# Density and volume per atom for a set of crystals that contain molybdenum

I calculated the density and volume per atom of 14 crystals that contain molybdenum with PET-OMAD-S, using UPET, and collected the results in the table below.

\begin{tabular}{lrrr}
\hline
crystal & structure & density (g/cm³) & volume per atom (Å³) \\
\hline
WMoO5 & I4mm & 4.89 & 17.47 \\
TiTa4Mo5 & P4/mmm & 12.89 & 16.12 \\
TiMo2S4 & C2/m & 5.51 & 15.85 \\
TaMo3 & R-3m & 12.29 & 15.84 \\
TaMo3 & Fm-3m & 12.32 & 15.80 \\
W5Mo & C2/m & 17.96 & 15.64 \\
NbWMo6 & Pmmm & 11.33 & 15.62 \\
HfTiMo2Si4 & C2/m & 7.27 & 15.15 \\
ZrMoSi3Ge & Amm2 & 6.34 & 15.02 \\
NiRhMo6 & Pm-3 & 10.52 & 14.54 \\
TaWMo3P5 & P3m1 & 9.33 & 14.37 \\
NbMoSi4 & C2/m & 6.02 & 13.84 \\
NbMoSi4 & Cmme & 6.02 & 13.84 \\
ZrMo3N4 & P-3m1 & 8.78 & 10.28 \\
\hline
\end{tabular}

Knowing the density of a crystal in this table tells little about its volume per atom. I compute density as the mean atomic mass over the volume per atom. For a mass in u and a volume in Å³, the factor 1.6605 converts the result to g/cm³. The volume per atom ranges from 10.28 Å³ for ZrMo3N4 up to 17.47 Å³ for WMoO5.

These results do not establish that all of the crystals can be produced. Some of them have so far only been described on paper.